Crystals of three elements: transverse speed of sound and Drude plasma energy

The table below lists transverse speed of sound and Drude plasma energy for 9 crystals of three elements, all calculated at the PBEsol level with VASP.

| crystal | transverse speed of sound (km/s) | Drude plasma energy (eV) |
|---|---|---|
| LiAgGe (P6_3/mmc) | 1.853 | 6.4 |
| AlCo2Ge2 (P-3m1) | 3.170 | 4.1 |
| MgZn2Au3 (P-3m1) | 1.563 | 8.0 |
| CaCuO2 (P4/mmm) | 3.793 | 4.3 |
| WSiC2 (P3m1) | 3.619 | 3.8 |
| Ta2CoNi (Pmmm) | 2.000 | 6.2 |
| LaNi2Si2 (I4/mmm) | 3.101 | 4.6 |
| Nb3AlRu2 (P4/mmm) | 2.905 | 4.3 |
| InNi2Cu (I4/mmm) | 2.503 | 6.0 |

For Drude plasma energy, the range runs from 3.8 eV for WSiC2 up to 8.0 eV for MgZn2Au3. Looking across the table, Drude plasma energy tends to fall as transverse speed of sound rises, although the trend is not strict. Against this trend, CaCuO2 has a higher transverse speed of sound than AlCo2Ge2 (3.793 km/s and 3.170 km/s), but its Drude plasma energy of 4.3 eV is higher than the 4.1 eV of AlCo2Ge2.